The table lists the change in volume per atom and density of states near the Fermi level of 14 point defects in crystals that contain copper, calculated with r2SCAN in VASP.

| crystal | crystal structure | defect | change in volume (%) | DOS within 0.4 eV of the Fermi level (states/eV per atom) |
|---|---|---|---|---|
| Ti3Cu | Cu3Au type | V-doped, cell of 32 atoms | -0.78 | 1.364 |
| SrCu2As2 | P-3m1 | 8.33% S | -0.64 | 0.625 |
| TlCu2Se2 | I4/mmm | 10% S | -0.94 | 0.490 |
| Cu | fcc | 3.7% V | 1.46 | 0.362 |
| Al4Cu | I4/mmm | 12.5% Ge | 1.54 | 0.326 |
| CuAuSn2 | P3m1 | 16.7% In | -0.72 | 0.324 |
| Cu3SbS4 | I-42m | 16.7% Zn | 2.73 | 0.307 |
| MgCu | CsCl type | Au-doped, cell of 32 atoms | -0.81 | 0.273 |
| Al2Cu | I4/mcm | 25% Li | 0.12 | 0.270 |
| MgAl2Cu | Cmcm | Cd-doped, cell of 32 atoms | 1.11 | 0.263 |
| AlCu2Ag | Pm | 25% Au | 0.01 | 0.255 |
| ZnCu | CsCl type | 6.25% Li | -0.20 | 0.249 |
| AlCu | C2/m | 20% Ga | 0.29 | 0.201 |
| ZrCuSiAs | P4/nmm | Ge-doped, cell of 32 atoms | -0.27 | 0.180 |

V-doped Ti3Cu has the highest density of states near the Fermi level, 1.364 states/eV per atom, while Ge-doped ZrCuSiAs has the lowest, 0.180 states/eV per atom. Sorting the crystals by density of states near the Fermi level reveals no clear pattern in the change in volume per atom. The density of states near the Fermi level hardly differs between Al4Cu with 12.5% Ge (0.326 states/eV per atom) and CuAuSn2 with 16.7% In (0.324 states/eV per atom), while the change in volume per atom does: 1.54 % against -0.72 %.